For 10 crystals of space group P6_3/mmc we calculated the mean nearest-neighbour distances with SevenNet-l3i5, using SevenNet, and the results are collected in the following table. We list the mean atomic mass for reference. It is worked out from the formula, not from the calculations.

```
crystal,mean atomic mass (u),mean nearest-neighbour distance (Å)
CsMgI3,107.58,3.201
SrAuBi,164.52,3.101
CsMgBr3,79.39,2.941
CsMgCl3,52.71,2.761
Rh3W,123.14,2.709
Pd2Si,80.31,2.559
TaFe2,97.55,2.491
NbP,61.94,2.456
BaMnO3,48.05,2.138
SiO2,20.03,1.615
```

CsMgI3 has the largest mean nearest-neighbour distance here, 3.201 Å, while SiO2 has the smallest mean nearest-neighbour distance, 1.615 Å. As a rule of thumb for this table, the mean atomic mass is higher in crystals whose mean nearest-neighbour distance is larger.

The tendency does not hold everywhere. Compare CsMgCl3 and TaFe2: the mean nearest-neighbour distance is 2.761 Å for CsMgCl3 and 2.491 Å for TaFe2, while the mean atomic mass is 52.71 u for CsMgCl3 and 97.55 u for TaFe2, so the mean atomic mass of CsMgCl3 is lower. CsMgCl3 and Rh3W have nearly the same mean nearest-neighbour distance (2.761 Å and 2.709 Å) but clearly different mean atomic masses: 52.71 u and 123.14 u.